Mean nearest-neighbour distance and Debye temperature of crystals that contain lanthanum

Below you will find 19 crystals that contain lanthanum with their mean nearest-neighbour distance and Debye temperature, all of them computed with PBEsol in VASP.

```
crystal,mean nearest-neighbour distance (Å),elastic Debye temperature (K)
NaLaSi2O6 (P4/mmm),1.937,784.2
CaLaAlO4 (I4mm),2.042,598.7
RbLaSn2O6 (P4/mmm),2.194,505.7
LaTaSiGeO8 (I-4m2),1.792,501.6
SrLaCu4Si4 (Cmmm),2.557,432.6
NaLaTa2O6 (Fm-3m),2.161,431.5
LaNbO4 (C2/c),1.974,421.0
LaGa2 (P6/mmm),2.744,335.9
LiLaCdP2 (Pmmm),2.624,329.3
LaCu5 (P6/mmm),2.575,278.0
LaIr2 (cubic Laves),2.857,272.8
CsLaS2 (R-3m),3.041,233.7
LaAuSb2 (P4/nmm),3.009,215.1
K2LaScTe4 (C2/m),3.114,196.3
LaBi (rock salt),3.277,187.8
LaCu (CsCl type),3.109,187.1
La3Y (Cu3Au type),3.614,184.8
LaCd (CsCl type),3.342,174.4
LaYTe3 (P3m1),3.117,134.6
```

As a rule, a higher Debye temperature goes with a smaller mean nearest-neighbour distance in this table, with some exceptions. RbLaSn2O6 and LaNbO4 go against this. The Debye temperature of RbLaSn2O6 is higher (505.7 K against 421.0 K), but its mean nearest-neighbour distance is larger than that of LaNbO4 (2.194 Å against 1.974 Å). CaLaAlO4 and LaTaSiGeO8 go against the tendency as well: CaLaAlO4 has the higher Debye temperature (598.7 K against 501.6 K), yet its mean nearest-neighbour distance of 2.042 Å is larger than the 1.792 Å of LaTaSiGeO8. Of all the crystals here, NaLaSi2O6 has the highest Debye temperature (784.2 K), while LaYTe3 has the lowest (134.6 K). If you separate the 6 crystals that contain oxygen from the others, the mean Debye temperature comes to 540.5 K for them and 243.3 K for the rest.

Whether every one of these crystals can be made is not something these calculations can tell us, and a few exist only on paper.